# Calculated bulk modulus, Poisson's ratio, volume per atom and Young's modulus of crystals that contain arsenic

Calculations with PBE in VASP 6.6.1 supplied the bulk modulus, Poisson's ratio, volume per atom and Young's modulus of the 9 crystals that contain arsenic shown in the table.

```
crystal       structure  bulk modulus (GPa)  Poisson's ratio  volume per atom (Å³)  Young's modulus (GPa)
Ca2Cd2SbAsI2       Fmm2                15.8           0.3892                  42.4                  10.49
TiAs          rock salt               116.5           0.2763                  17.5                 156.27
GaIn5As6             Cm                50.2           0.2748                  28.6                  67.83
Al3SbAsP           Imm2                64.4           0.2584                  24.6                  93.41
AlGaInAsP2         Pmm2                67.3           0.2568                  23.5                  98.25
Al3BAs2P2          Pmm2                84.7           0.2513                  19.7                 126.36
Al3Ga2Sb4As        Imm2                50.2           0.2478                  28.8                  76.00
Ga3SbAsP           Imm2                56.8           0.2336                  24.7                  92.20
Li4Zn3CdAs4       P-43m                52.1           0.2147                  18.6                  89.14
```

Crystals with a higher Young's modulus generally have a higher bulk modulus as well.

Volumes calculated with PBE tend to exceed measured values by a small amount, so the resulting densities are slightly low.